### Distance to the site's neighbours and change in volume per atom of point defects in crystals that contain aluminium

The table gives calculated values of the distance to the site's neighbours and change in volume per atom for 12 point defects in crystals that contain aluminium. The calculations were done in UPET 0.3.1 with PET-OMat-S.

```
crystal      crystal structure                                                               defect  mean distance to neighbours (Å)  change in volume (%)
Al3In                     R-3m                    11.1% Sn, −1.5% biaxial strain in the (111) plane                             3.01                   0.0
TiNbAl5Cu               P4/mmm                                           Hf-doped, cell of 32 atoms                             2.91                   1.2
Al                    P6_3/mmc                                            B-doped, cell of 36 atoms                             2.88                  -0.1
YAl2N3                  P2_1/m                                            O-doped, cell of 24 atoms                             2.30                   0.0
Al3Ga2InAs6                 Cm                                            C-doped, cell of 24 atoms                             2.12                  -5.0
TiTa7Al2C6                P3m1                                                              5.56% N                             2.22                  -0.2
MgAl2Ir                Heusler                                           Ag-doped, cell of 32 atoms                             2.66                   0.0
Ga3AlAs4                  Pmm2                                           Zn-doped, cell of 32 atoms                             2.47                  -0.2
AlNi                      P3m1                                                             16.7% Fe                             2.64                   0.8
AlCo                    P4/mmm  Ge-doped, −0.5% biaxial strain in the (001) plane, cell of 32 atoms                             2.45                   0.2
Al3B4N7                    R3m                                                              14.3% C                             1.94                   3.7
AlP                  NiAs type                                                             2.78% Si                             2.59                   0.3
```

Of the crystals in the table, Al3In with 11.1% Sn has the largest distance to the site's neighbours, at 3.01 Å, and Al3B4N7 with 14.3% C has the smallest distance to the site's neighbours, at 1.94 Å. Comparing the distance to the site's neighbours with the change in volume per atom does not show a clear pattern in this table.